Here 7 films that contain boron are set side by side by their ionisation energy, electron affinity and band gap. Every value was computed with SCAN using VASP. Before these calculations, the crystal structures had been relaxed with a different method, r2SCAN.

| crystal | crystal structure | film | ionisation energy (eV) | electron affinity (eV) | band gap (eV) |
|---|---|---|---|---|---|
| B3P2N(100) | Imm2 | 9.0 Å | 5.883 | 4.5 | 1.36 |
| B3AsP2(11-20) | P3m1 | 9.8 Å | 5.637 | 4.9 | 0.70 |
| B3Sb2As(100) | Imm2 | 7.2 Å | 5.167 | 4.6 | 0.57 |
| AlGa2B3N6(010) | Cm | 4.3 Å | 5.139 | 4.1 | 1.04 |
| B3SbAs2(010) | Imm2 | 10.5 Å | 4.888 | 4.7 | 0.21 |
| B6P(0001) | R-3m | 7.9 Å | 5.708 | 4.2 | 1.51 |
| Al2BAsP2(100) | Imm2 | 9.2 Å | 5.737 | 4.6 | 1.14 |

As a rule, crystals with a higher ionisation energy here also have a larger band gap, though the pattern is not without exceptions. The comparison between B3P2N(100) and B6P(0001) breaks the pattern. The ionisation energy is 5.883 eV for B3P2N(100) and 5.708 eV for B6P(0001), but the band gap of B3P2N(100), 1.36 eV, is smaller than the 1.51 eV found for B6P(0001).